### Longitudinal speed of sound and shear modulus of crystals that contain bromine

Table 1 lists the longitudinal speed of sound and shear modulus of 18 crystals that contain bromine, calculated at the PET-OMat-S level with UPET 0.3.1.

```
crystal,longitudinal speed of sound (km/s),shear modulus (GPa)
NaTiBrN (R3m),5.27,35.6
Li4BrCl3 (C2/m),4.65,18.4
Li3BrCl2 (I4/mmm),4.52,18.1
SrCa2AsBr3 (P4/mmm),4.11,21.1
Li6VBr2Cl6 (Fm-3m),4.06,14.6
In2Ni3PBr (R3m),3.98,32.9
Na5Br2Cl3 (Immm),3.92,13.0
CrCuAsBr (R3m),3.69,17.4
Cu2SbBr (R-3m),3.46,18.3
Ca4IBr7 (Cm),3.36,10.0
WSBr (F-43m),3.35,27.9
Li6VBr8 (Fm-3m),3.35,13.5
CsSnIBrCl (Pmmm),2.80,8.7
Cs2AlAgBr6 (Fm-3m),2.58,5.8
Cs2HgPbBr6 (P4/mmm),2.52,8.1
CsGeBr2Cl (Cm),2.08,5.4
TlBr (rock salt),1.99,6.3
CsRbSn4Br5Cl5 (P1),1.77,4.1
```

Of all entries, NaTiBrN has the highest longitudinal speed of sound (5.27 km/s) and CsRbSn4Br5Cl5 the lowest (1.77 km/s). Crystals with a higher longitudinal speed of sound tend to have a higher shear modulus as well. One departure from this trend involves Li6VBr2Cl6 and WSBr: although the longitudinal speed of sound of Li6VBr2Cl6 is higher (4.06 km/s versus 3.35 km/s), its shear modulus, 14.6 GPa, is lower than that of WSBr, 27.9 GPa.